The table lists the bulk modulus and volume per atom of 7 crystals that contain copper, calculated with PBE in SIESTA.

```json
[
  {"crystal": "Li2CuS2 (P-4m2)", "bulk modulus (GPa)": 38.0, "volume per atom (Å³)": 17.37},
  {"crystal": "Cu3Ag3Sn2 (Pm)", "bulk modulus (GPa)": 91.8, "volume per atom (Å³)": 17.34},
  {"crystal": "Al2Cu (antifluorite)", "bulk modulus (GPa)": 98.4, "volume per atom (Å³)": 16.29},
  {"crystal": "ZrCu2Hg (Heusler)", "bulk modulus (GPa)": 136.2, "volume per atom (Å³)": 16.16},
  {"crystal": "Al3Cu (Cu3Au type)", "bulk modulus (GPa)": 93.8, "volume per atom (Å³)": 15.19},
  {"crystal": "NiCu2Sn (F-43m)", "bulk modulus (GPa)": 134.6, "volume per atom (Å³)": 14.08},
  {"crystal": "Cu3As (Cu3Au type)", "bulk modulus (GPa)": 121.6, "volume per atom (Å³)": 13.35}
]
```

With 17.37 Å³, Li2CuS2 shows the largest volume per atom of the crystals listed, whereas Cu3As shows the smallest volume per atom, 13.35 Å³. A larger volume per atom generally goes with a lower bulk modulus in this set. The tendency does not hold for ZrCu2Hg relative to Cu3As: with 16.16 Å³ against 13.35 Å³, ZrCu2Hg has the larger volume per atom, but its bulk modulus of 136.2 GPa is higher than that of Cu3As, 121.6 GPa. Li2CuS2 (17.37 Å³) and Cu3Ag3Sn2 (17.34 Å³) are nearly matched in volume per atom. Their bulk modulus, by contrast, is 38.0 GPa and 91.8 GPa, respectively.